The table summarizes PET-OMAD-S results from UPET for the density and volume per atom of 8 crystals that contain germanium. Note on the columns: the mean atomic mass is derived from the formula, not from the calculations.

```
crystal	density (g/cm³)	mean atomic mass (u)	volume per atom (Å³)
SiGe2Pb3 (P3m1)	7.1	132.49	30.97
SiGe6Sn (Cm)	5.1	72.82	23.80
ScTaGePb3 (C2)	11.5	153.36	22.12
ScTaGe2Pb2 (C2)	10.8	130.93	20.22
WGeO5 (I4mm)	5.0	48.07	16.12
TiVSiGe (Cmm2)	5.9	49.88	14.08
NbGeO4 (I-4m2)	5.2	38.26	12.23
HfSi3Ge2N8 (C2)	5.7	37.15	10.90
```

There is a general trend for the volume per atom to be larger where the mean atomic mass is higher. Still, there are departures from the trend, such as ScTaGePb3 and SiGe2Pb3. Here ScTaGePb3 has the higher mean atomic mass, at 153.36 u against 132.49 u, while its volume per atom is smaller, at 22.12 Å³ against 30.97 Å³.